## Formation energy and lattice parameter a computed for crystals of space group Imma that contain fluorine

We calculated the formation energy and lattice parameter a of 9 crystals of space group Imma that contain fluorine with PBE+U, using VASP, and the results are collected in the following table. Only the mean atomic mass is taken directly from the formula rather than from the calculations.

```
crystal,formation energy (eV/atom),a (Å),mean atomic mass (u)
Li2AlCoF7,-3.15,7.228,21
CsMnCrF6,-3.10,7.542,39
RbMnCrF6,-3.07,7.520,34
KMnCrF6,-3.05,7.437,29
MgVAg2F7,-2.68,7.592,39
CsBeNiF6,-2.67,6.577,35
KTlNiF6,-2.42,7.560,46
LiNiCuF4,-2.18,5.720,29
MnTlAg2F7,-2.04,7.873,55
```

For most of the crystals, a higher mean atomic mass goes together with a larger lattice parameter a. One departure from the trend involves CsBeNiF6 and KMnCrF6: CsBeNiF6 has the higher mean atomic mass of the two (35 u versus 29 u) but the smaller lattice parameter a (6.577 Å versus 7.437 Å).